### Calculated surface energy and mean nearest-neighbour distance of films with (10-10) faces that contain oxygen

This section records the surface energy and mean nearest-neighbour distance calculated for 14 films with (10-10) faces that contain oxygen. All values came from rigid-ion Morse calculations carried out in LAMMPS.

```
crystal         crystal structure    film  surface energy (J/m²)  mean nearest-neighbour distance (Å)
ScAl3O6(10-10)              P-3m1   8.2 Å                   1.92                                1.836
ZrGe2O6(10-10)              P-31m  12.7 Å                   2.28                                1.848
AlCuO2(10-10)            P6_3/mmc  12.3 Å                   1.14                                1.868
ZnO(10-10)               wurtzite   8.4 Å                   1.22                                1.924
MgZn5O6(10-10)               P31m   9.9 Å                   1.28                                1.938
Mg5ZnO6(10-10)               P31m   9.9 Å                   1.28                                1.957
MgZnO2(10-10)                R-3m   3.5 Å                   1.82                                1.986
MgNi2O3(10-10)              P-3m1  10.3 Å                   2.92                                1.994
Mg2ZnO3(10-10)              P-3m1  10.3 Å                   2.78                                1.996
MgNiO2(10-10)                R-3m   3.5 Å                   1.90                                2.005
MgO(10-10)               P6_3/mmc  18.1 Å                   1.08                                2.016
Mn2NiO3(10-10)              P-3m1   8.0 Å                   2.45                                2.037
CaMgO2(10-10)                R-3m   4.6 Å                   1.53                                2.085
BaZnO2(10-10)              P3_121  17.0 Å                   1.13                                2.119
```

No crystal in the table exceeded MgNi2O3(10-10) in surface energy (2.92 J/m²), and none fell below MgO(10-10) (1.08 J/m²). Within this table, the surface energy showed no consistent dependence on the mean nearest-neighbour distance. The 3 crystals that contain nickel had a mean surface energy of 2.42 J/m², compared with 1.59 J/m² for the others. With almost the same mean nearest-neighbour distance (1.994 Å against 2.005 Å), MgNi2O3(10-10) and MgNiO2(10-10) still differed markedly in surface energy (2.92 J/m² against 1.90 J/m²).